# Bulk modulus, Young's modulus and volume per atom of crystals of space group R3

The table lists the bulk modulus, Young's modulus and volume per atom of 8 crystals of space group R3, calculated with PET-OMat-S+D3(BJ) in UPET 0.3.1.

| crystal | bulk modulus (GPa) | Young's modulus (GPa) | volume per atom (Å³) |
|---|---|---|---|
| SnPbCl6 | 12 | 13.5 | 29.410 |
| SnPbBr6 | 12 | 14.9 | 34.069 |
| SnPbI6 | 12 | 15.4 | 40.947 |
| Bi3SbI12 | 11 | 17.1 | 41.684 |
| BiSb3I12 | 11 | 17.9 | 40.805 |
| Sn3Se4S2 | 34 | 46.5 | 24.736 |
| Zr3Ge3N8 | 58 | 124.6 | 12.673 |
| Hf3Si3N8 | 154 | 207.4 | 11.562 |

- Of the crystals listed, Bi3SbI12 has the largest volume per atom, at 41.684 Å³, and Hf3Si3N8 the smallest, at 11.562 Å³.
- Crystals with a higher bulk modulus tend to have a smaller volume per atom, though not in every case.
- SnPbI6 runs against this: its bulk modulus is higher than that of BiSb3I12 (12 GPa against 11 GPa), yet its volume per atom is larger (40.947 Å³ against 40.805 Å³).
- Crystals that contain iodine, 3 in number, average 41.145 Å³ in volume per atom. The remaining ones average 22.490 Å³.